Crystals of space group P4/mmm that contain phosphorus: formation energy, lattice parameter a and density

The table below gives the formation energy, lattice parameter a and density of 14 crystals of space group P4/mmm that contain phosphorus, calculated with SevenNet-0 in SevenNet 0.13.0. The column for mean atomic mass needs no calculation, since the formula determines it.

| crystal | formation energy (eV/atom) | a (Å) | mean atomic mass (u) | density (g/cm³) |
|---|---|---|---|---|
| Y3InP3N | −1.0356 | 5.479 | 61 | 4.8 |
| Tl2PBr | −0.0225 | 5.415 | 130 | 8.6 |
| Y3InP2N2 | −0.9611 | 5.301 | 59 | 5.1 |
| Y3InPN3 | −0.9767 | 5.192 | 57 | 5.6 |
| Zn4P2S | −0.0353 | 5.117 | 51 | 4.6 |
| Sc2PBr | −0.9809 | 4.770 | 50 | 4.4 |
| Ca2MgPN | −0.9440 | 4.760 | 30 | 2.6 |
| In2SbP | 0.0814 | 4.133 | 96 | 6.4 |
| YPbPS | −1.0489 | 4.111 | 90 | 6.1 |
| CaYPS | −1.8137 | 4.018 | 48 | 3.5 |
| Ga2SbP | 0.0484 | 3.864 | 73 | 5.9 |
| Al2SbP | −0.0724 | 3.836 | 52 | 4.3 |
| ScAl2GaP4 | −0.6273 | 3.651 | 37 | 3.5 |
| HfTiPC | −0.7705 | 3.475 | 67 | 7.6 |

Crystals with a higher density tend to have a higher mean atomic mass as well. For Y3InPN3 and Y3InP3N, the relation is reversed. The density of Y3InPN3 is higher (5.6 g/cm³ against 4.8 g/cm³), but its mean atomic mass is lower (57 u against 61 u). Y3InP3N is the less dense of the two even though its atoms are heavier. The reason is that they take up more room, 21.26 Å³ per atom against 16.82 Å³ for Y3InPN3, and density is mean atomic mass over volume per atom. At 8.6 g/cm³, the density of Tl2PBr is the highest in the set. At the other end is Ca2MgPN, with 2.6 g/cm³. Replacing one element by the next in its group raises the density every time in this series: Al2SbP 4.3 g/cm³, Ga2SbP 5.9 g/cm³, In2SbP 6.4 g/cm³.